Single layers: ionisation energy, minimum direct gap and effective electron mass

All values in the table below are results of calculations with PBEsol in VASP 6.6.1. They give the ionisation energy, minimum direct gap and effective electron mass of 10 single layers.

| crystal | ionisation energy (eV) | minimum direct gap (eV) | electron mass (mₑ) |
|---|---|---|---|
| HfBr2 | 4.2 | 0.82 | 0.334 |
| W3MoTe8 | 4.8 | 1.19 | 0.437 |
| CuSbBr4 | 4.8 | 0.56 | 0.340 |
| NbS2I2 | 5.4 | 1.52 | 0.784 |
| NbS2Br2 | 5.5 | 1.59 | 0.891 |
| PdS2 | 5.6 | 1.69 | 0.850 |
| GeSnBi4S8 | 5.8 | 0.87 | 0.151 |
| PbBrF | 7.1 | 3.47 | 0.416 |
| AlCl3 | 7.9 | 5.58 | 1.251 |
| CdF2 | 8.8 | 3.82 | 0.549 |

Crystals with a larger effective electron mass tend to have a larger minimum direct gap as well. A counterexample is provided by NbS2I2 and PbBrF. The effective electron mass is 0.784 mₑ for NbS2I2 and 0.416 mₑ for PbBrF, so that of NbS2I2 is larger. The minimum direct gap is 1.52 eV for NbS2I2 and 3.47 eV for PbBrF, so that of NbS2I2 is smaller. Another case of this kind concerns NbS2Br2 and CdF2. Although the effective electron mass of NbS2Br2 (0.891 mₑ) is larger than that of CdF2 (0.549 mₑ), the minimum direct gap of NbS2Br2, 1.59 eV, is smaller than the 3.82 eV found for CdF2. The effective electron mass ranges from 0.151 mₑ for GeSnBi4S8 to 1.251 mₑ for AlCl3.